Calculated shear modulus and band gap for crystals of space group I-4m2

The following 8 crystals of space group I-4m2 were calculated with PBE in GPAW. The table gives their shear modulus and band gap. The mean atomic mass is computed from the formula and is not an output of the calculations.

```json
[
  {"crystal": "Mg3Se2S", "shear modulus (GPa)": 17.22, "band gap (eV)": 2.70, "mean atomic mass (u)": 43.82},
  {"crystal": "AlIn2SbP2", "shear modulus (GPa)": 28.85, "band gap (eV)": 0.30, "mean atomic mass (u)": 73.39},
  {"crystal": "AlGa2Sb3", "shear modulus (GPa)": 29.34, "band gap (eV)": 0.20, "mean atomic mass (u)": 88.62},
  {"crystal": "Si2Ge3Pb", "shear modulus (GPa)": 34.52, "band gap (eV)": 0.00, "mean atomic mass (u)": 80.21},
  {"crystal": "Al3AsP2", "shear modulus (GPa)": 44.30, "band gap (eV)": 1.53, "mean atomic mass (u)": 36.30},
  {"crystal": "Al2GaAsP2", "shear modulus (GPa)": 44.87, "band gap (eV)": 1.60, "mean atomic mass (u)": 43.43},
  {"crystal": "GeSnO4", "shear modulus (GPa)": 62.53, "band gap (eV)": 1.08, "mean atomic mass (u)": 42.56},
  {"crystal": "LuScP2O8", "shear modulus (GPa)": 70.54, "band gap (eV)": 4.29, "mean atomic mass (u)": 34.16}
]
```

In general, a higher mean atomic mass goes with a lower shear modulus in this table. The tendency does not hold for AlGa2Sb3 and Mg3Se2S. Although AlGa2Sb3 has a higher mean atomic mass (88.62 u against 43.82 u), its shear modulus is higher (29.34 GPa against 17.22 GPa). LuScP2O8 shows the highest shear modulus in the table (70.54 GPa). The lowest shear modulus belongs to Mg3Se2S (17.22 GPa).

The calculations say nothing about whether all of these crystals can be made, and some of them exist only on paper.